### Computed minimum direct gaps for crystals that contain yttrium

The following table holds minimum direct gaps of 15 crystals that contain yttrium, as computed with optB88-vdW in CP2K. Before these calculations, another method, PBEsol, relaxes the crystal structures. The mean atomic mass is not a calculated result. It follows directly from the formula.

| crystal | mean atomic mass (u) | minimum direct gap (eV) |
|---|---|---|
| LaYO3 (P3m1) | 55.2 | 4.46 |
| Y3TaO7 (C222_1) | 50.9 | 3.85 |
| LaYGa2O6 (P4/mmm) | 46.3 | 3.52 |
| LaYV2O8 (I-4m2) | 38.1 | 2.94 |
| Y3Al2GaN6 (P3m1) | 39.5 | 1.73 |
| Y3GaN4 (P-4m2) | 49.1 | 1.68 |
| YSc2InN4 (R-3m) | 43.7 | 1.59 |
| YAl2N3 (P-3m1) | 30.8 | 1.48 |
| YAlGa2N4 (R3m) | 38.9 | 1.40 |
| YGa2InN4 (R3m) | 49.9 | 1.31 |
| YScGa2N4 (R3m) | 41.2 | 1.09 |
| YIn2N3 (P-3m1) | 60.1 | 1.01 |
| Y4InN5 (Immm) | 54.0 | 0.91 |
| YSc3InN5 (Imm2) | 40.9 | 0.73 |
| YScInN3 (I4mm) | 48.5 | 0.69 |

For the minimum direct gap, LaYO3 leads the table with 4.46 eV, and YScInN3 comes last with 0.69 eV. We find no clear link between the mean atomic mass and the minimum direct gap for these crystals. Among these crystals, 4 contain oxygen. Their minimum direct gap averages 3.69 eV, while the rest average 1.24 eV.